The table below gives density, volume per atom, c-axis Drude plasma energy and Fermi velocity for 13 crystals that contain silver, calculated with PBEsol using Quantum ESPRESSO 7.5.

```
crystal   structure  density (g/cm³)  volume per atom (Å³)  c-axis Drude plasma energy (eV)  mean Fermi velocity (×10⁵ m/s)
TiAl2Ag      P4/mmm              5.5                 15.71                            5.086                             4.6
MgAg           R-3m              6.1                 18.11                            8.721                            11.2
AlAg         P4/mmm              6.9                 16.30                            8.373                             9.1
TiGa2Ag      P4/mmm              7.9                 15.56                            5.281                             4.9
AlCuAg2       I-4m2              8.6                 14.80                            6.882                            10.0
CoAg           R-3m             10.1                 13.74                            6.563                             3.3
AgMo3        P4/mmm             10.5                 15.70                            3.607                             3.5
AgBi         P4/mmm             11.3                 23.35                            7.118                            11.6
AgRu           R-3m             11.7                 14.84                            5.970                             3.7
CuAgIrRu       P3m1             13.8                 13.95                            5.039                             4.7
Ag2RhIr        P3m1             14.0                 15.11                            4.710                             3.9
TiAgIr2      P4/mmm             15.3                 14.63                            3.564                             3.1
AgPt       I4_1/amd             16.0                 15.71                            4.348                             3.3
```

MgAg has the highest c-axis Drude plasma energy in the table, at 8.721 eV. The lowest c-axis Drude plasma energy belongs to TiAgIr2, at 3.564 eV. As a rule, the c-axis Drude plasma energy is higher where the Fermi velocity is higher. This is a tendency, not a strict law. Compare CuAgIrRu with CoAg. Although CuAgIrRu has the higher Fermi velocity (4.7 ×10⁵ m/s, against 3.3 ×10⁵ m/s), its c-axis Drude plasma energy of 5.039 eV is lower than the 6.563 eV of CoAg.